We run PBE calculations in GPAW on 8 crystals that contain selenium and collect their mean nearest-neighbour distance, minimum optical phonon frequency and maximum zone-centre phonon frequency without LO shift in the table below.

```
crystal               mean nearest-neighbour distance (Å)  min. optical phonon at Γ (cm⁻¹)  max. phonon at Γ, no LO shift (cm⁻¹)
Ag2Se (antifluorite)                                 2.79                             38.9                                  67.8
Hg2TeSe (P3m1)                                       2.76                             19.4                                 148.9
GaInTeSe (C2)                                        2.72                            -37.5                                 228.8
LiSbSe2 (Cm)                                         2.65                             35.0                                 218.9
MnCdSe2 (R3m)                                        2.58                             40.0                                 207.0
HgSe (P3_221)                                        2.54                             23.9                                 215.8
Zn4TeSeS2 (P3m1)                                     2.41                             38.3                                 315.7
Sc2BeP2Se (P-6m2)                                    2.34                             50.4                                 899.6
```

If we scan the mean nearest-neighbour distance column, Ag2Se comes out on top and Sc2BeP2Se ends up at the bottom. Maximum zone-centre phonon frequency without LO shift and mean nearest-neighbour distance tend to pull in opposite directions here: a higher maximum zone-centre phonon frequency without LO shift usually comes with a smaller mean nearest-neighbour distance. GaInTeSe breaks this: its maximum zone-centre phonon frequency without LO shift is 228.8 cm⁻¹ against 207.0 cm⁻¹ for MnCdSe2, so it has the higher maximum zone-centre phonon frequency without LO shift, yet its mean nearest-neighbour distance of 2.72 Å is larger than the 2.58 Å of MnCdSe2. Check the signs in the phonon table. A negative entry means the frequency is imaginary, and with an imaginary frequency the structure cannot stay stable in this form.